**Calculated band gaps of crystals that contain zinc**

In the table, calculated values of the band gaps are given for 11 crystals that contain zinc. The calculations were performed with GPAW 26.7.0 at the HSE06@PBE level. All structures had been relaxed previously, using PBEsol. The column for the mean atomic mass is given by the formula and does not depend on the calculations.

```
crystal	mean atomic mass (u)	band gap (eV)
ZnHg2PbTe4 (Pmm2)	148.0	0.6
ZnHgSnSe2S2 (C2)	86.7	1.8
ZnHgS2 (P2)	82.5	1.2
Mg3Zn3CdHg5S12 (P31m)	73.7	1.8
MgZn2CdSe2S2 (P2)	61.2	2.6
Zn2CdS3 (P3m1)	56.6	2.6
Zn2CdGeSn2O8 (C2/m)	48.7	0.8
Mg3Zn2HgO6 (Cm)	41.7	2.2
MgZnGe2O6 (Cm)	33.1	3.9
Mg2ZnO3 (Immm)	27.0	4.8
ZnBeO2 (C2/m)	26.6	4.0
```

The band gap ranges from 0.6 eV for ZnHg2PbTe4 to 4.8 eV for Mg2ZnO3. Where the mean atomic mass is higher, the band gap is mostly smaller. A departure from this tendency is seen for ZnHgSnSe2S2 and Zn2CdGeSn2O8. Although the mean atomic mass of ZnHgSnSe2S2 (86.7 u) is higher than that of Zn2CdGeSn2O8 (48.7 u), its band gap is larger, at 1.8 eV against 0.8 eV. For the 5 entries that contain mercury, the band gap averages 1.5 eV. The remaining entries average 3.1 eV.